The work function and surface energy given here for 15 films that contain gold come from PBEsol calculations in GPAW.

```
crystal	crystal structure	film	work function (eV)	surface energy (J/m²)
AuPt(110)	P4/mmm	5.9 Å	5.659	1.67
Cu9Au2Pt(0001)	P-3m1	12.8 Å	5.084	1.41
CuAu(110)	P4/mmm	6.0 Å	4.991	1.41
AgAu6(001)	C2/m	12.7 Å	5.044	1.23
MnAu2(110)	I4/mmm	11.8 Å	4.870	1.22
LaAu3(0001)	P6_3/mmc	9.4 Å	3.955	1.10
CuAu2(001)	C2/c	11.4 Å	5.185	1.09
InAu3(100)	I4/mmm	8.3 Å	4.752	1.04
Cu2AuSn(100)	Ama2	4.3 Å	4.598	1.01
Mg2CdAu(110)	Heusler	7.1 Å	4.093	0.79
RbIn2Au4(101)	I4/mcm	6.0 Å	3.477	0.66
AgAu2Sn(001)	Cmcm	9.8 Å	4.667	0.66
Ca3Au(010)	Pnma	4.9 Å	2.564	0.55
Cd3Au(111)	Cu3Au type	7.4 Å	4.460	0.55
Ga2AuBi3(11-20)	P6/mmm	5.4 Å	4.008	0.36
```

- The work function ranges from 2.564 eV for Ca3Au(010) to 5.659 eV for AuPt(110).
- Where the work function is larger, the surface energy is mostly higher as well.
- The tendency fails for AgAu2Sn(001) compared with LaAu3(0001): work function 4.667 eV against 3.955 eV, yet surface energy 0.66 J/m² against 1.10 J/m², so its surface energy is lower despite its larger work function.
- LaAu3(0001) and Ga2AuBi3(11-20) are close in work function, at 3.955 eV and 4.008 eV, yet far apart in surface energy, at 1.10 J/m² and 0.36 J/m².